### Minimum direct gap and mean nearest-neighbour distance of crystals of space group P4/mmm that contain fluorine

For 11 crystals of space group P4/mmm that contain fluorine, the minimum direct gap and mean nearest-neighbour distance shown below come from calculations with PBEsol, run in VASP 6.6.1. Of all the numbers in the table, only the mean atomic mass is fixed by the formula instead of calculated.

| crystal | minimum direct gap (eV) | mean atomic mass (u) | mean nearest-neighbour distance (Å) |
|---|---|---|---|
| RbBr2F | 1.56 | 66.1 | 2.5033 |
| Na2CaZnF6 | 4.68 | 26.5 | 2.1859 |
| RbKMg2F6 | 7.39 | 28.7 | 2.1691 |
| BaSrF4 | 6.62 | 50.2 | 2.5535 |
| Rb2NaBiF6 | 3.27 | 51.7 | 2.3578 |
| K2NaBiF6 | 3.31 | 42.4 | 2.3339 |
| Rb2CaZnF6 | 5.73 | 39.0 | 2.2523 |
| K2CaZnF6 | 5.67 | 29.8 | 2.2274 |
| RbMg2TlF6 | 4.70 | 45.2 | 2.1977 |
| SrCdF4 | 4.13 | 46.0 | 2.3898 |
| ScAgF4 | 2.38 | 38.1 | 2.1612 |

Looking at mean nearest-neighbour distance alone, BaSrF4 leads with 2.5535 Å, and ScAgF4 trails with 2.1612 Å. Where the mean atomic mass is higher, the mean nearest-neighbour distance is mostly larger too.

The tendency has exceptions, among them RbMg2TlF6 and Rb2CaZnF6. Although the mean atomic mass of RbMg2TlF6 is higher, at 45.2 u against 39.0 u, its mean nearest-neighbour distance is smaller: 2.1977 Å against 2.2523 Å. Likewise, the mean atomic mass of ScAgF4 is higher than that of Na2CaZnF6, 38.1 u compared with 26.5 u, and still its mean nearest-neighbour distance is smaller: 2.1612 Å for ScAgF4, 2.1859 Å for Na2CaZnF6. Along Na2CaZnF6 2.1859 Å, K2CaZnF6 2.2274 Å, Rb2CaZnF6 2.2523 Å, with a single element moving down its group, the mean nearest-neighbour distance goes up without a break.